Calculated band gaps for crystals of space group C2/c

We calculated the band gaps of 10 crystals of space group C2/c with HSE06@PBE, using GPAW 26.7.0. The results are listed below. Structure relaxation was done separately, with PBEsol, before these runs. No calculation is needed for the mean atomic mass, since the formula determines it.

| crystal | band gap (eV) | mean atomic mass (u) |
|---|---|---|
| Ba2ZnO3 | 4.67 | 64.7 |
| SrAl4O7 | 5.59 | 25.6 |
| GaAuO3 | 2.84 | 62.9 |
| Hg2P3Cl | 1.67 | 88.3 |
| Na3BS3 | 3.67 | 25.1 |
| CsGaTe2 | 2.18 | 114.5 |
| BaS2 | 2.56 | 67.2 |
| Cd2P3I | 1.78 | 74.1 |
| Cd2As3I | 1.37 | 96.1 |
| Y2GeO5 | 5.91 | 41.3 |

Of all entries, Y2GeO5 has the largest band gap (5.91 eV) and Cd2As3I the smallest band gap (1.37 eV). Compared pair by pair, the crystal whose mean atomic mass is higher usually has the smaller band gap. CsGaTe2 and Hg2P3Cl run counter to this tendency. The mean atomic mass of CsGaTe2 (114.5 u) exceeds that of Hg2P3Cl (88.3 u), whereas the band gap of CsGaTe2 (2.18 eV) is larger than that of Hg2P3Cl (1.67 eV). Also compare Y2GeO5 with Na3BS3. Although the mean atomic mass of Y2GeO5 is higher (41.3 u versus 25.1 u), its band gap is larger (5.91 eV versus 3.67 eV). Similar mean atomic masses do not guarantee similar band gaps: SrAl4O7 has 25.6 u and 5.59 eV, Na3BS3 has 25.1 u and 3.67 eV. The mean band gap is 4.75 eV among the 4 crystals that contain oxygen and 2.21 eV among the rest.